### Calculated band gaps of crystals that contain bismuth

The table below collects the calculated band gaps of 9 crystals that contain bismuth, obtained with GLLB-SC in GPAW. The structures used here had been relaxed beforehand with PBEsol. Unlike the other columns, the mean atomic mass comes from the formula, not from the calculations.

```
crystal,structure,mean atomic mass (u),band gap (eV)
AlBiO3,R3m,57,5.084
GaBiO3,R3c,65,5.082
BiSbO4,P2_1/c,66,2.919
WBi2O6,Cmce,78,1.480
KBiS2,R-3m,78,2.869
Rb2TlBiCl6,Fm-3m,80,3.139
Ba3Na3BiP2,P-6,84,1.629
Ba2TaBiS6,Fm-3m,86,2.113
BaMg2BiAs,C2/m,94,1.589
```

The band gap ranges from 1.480 eV for WBi2O6 to 5.084 eV for AlBiO3. In general, a higher mean atomic mass goes with a smaller band gap, though not in every case. One exception is Ba2TaBiS6: its mean atomic mass is higher than that of WBi2O6 (86 u against 78 u), yet its band gap, 2.113 eV, is larger than that of WBi2O6, 1.480 eV.

Calculations of this kind do not show whether all of these crystals can be made, and some of them exist only on paper.